## Calculated elastic constant C13, bulk modulus and static permittivity of crystals of four elements

The table below lists the elastic constant C13, bulk modulus and static permittivity of 11 crystals of four elements, all calculated with PBEsol in VASP 6.6.1.

| crystal | structure | C13 (GPa) | bulk modulus (GPa) | static relative permittivity |
|---|---|---|---|---|
| AlGa2BN4 | P-42m | 167.52 | 226.33 | 10.33 |
| ScNbGe2O8 | I-4m2 | 141.21 | 206.57 | 18.53 |
| SiGeSn2O8 | I-4 | 132.60 | 198.72 | 18.75 |
| LaY2AlO6 | R3 | 79.93 | 150.21 | 23.00 |
| Mg2ZnHgS4 | I-42m | 54.72 | 63.23 | 9.52 |
| Zn3CdSeS3 | P3m1 | 44.69 | 69.20 | 9.57 |
| ZnBe3SeS3 | R3m | 43.59 | 85.38 | 8.20 |
| Mg3CdSeS3 | P3m1 | 40.20 | 56.30 | 7.50 |
| BaAgTeF | P4/nmm | 39.87 | 48.92 | 14.20 |
| Mg6TeSe3S2 | P3m1 | 33.80 | 48.12 | 7.40 |
| K3NaTe2O6 | P-3 | 6.30 | 27.49 | 8.84 |

The elastic constant C13 is highest for AlGa2BN4 (167.52 GPa) and lowest for K3NaTe2O6 (6.30 GPa). On the whole, the elastic constant C13 is higher in crystals whose bulk modulus is higher, although not in every case. The tendency breaks down for ZnBe3SeS3 and Mg2ZnHgS4: ZnBe3SeS3 has the higher bulk modulus of the two (85.38 GPa against 63.23 GPa), yet its elastic constant C13 (43.59 GPa) is lower than that of Mg2ZnHgS4 (54.72 GPa). Averaged over the 3 crystals that contain tellurium, the elastic constant C13 is 26.66 GPa, compared with 88.06 GPa for the remaining ones. Not every crystal considered here need be one that can be made. Some exist only on paper, and calculations of this kind cannot settle the question.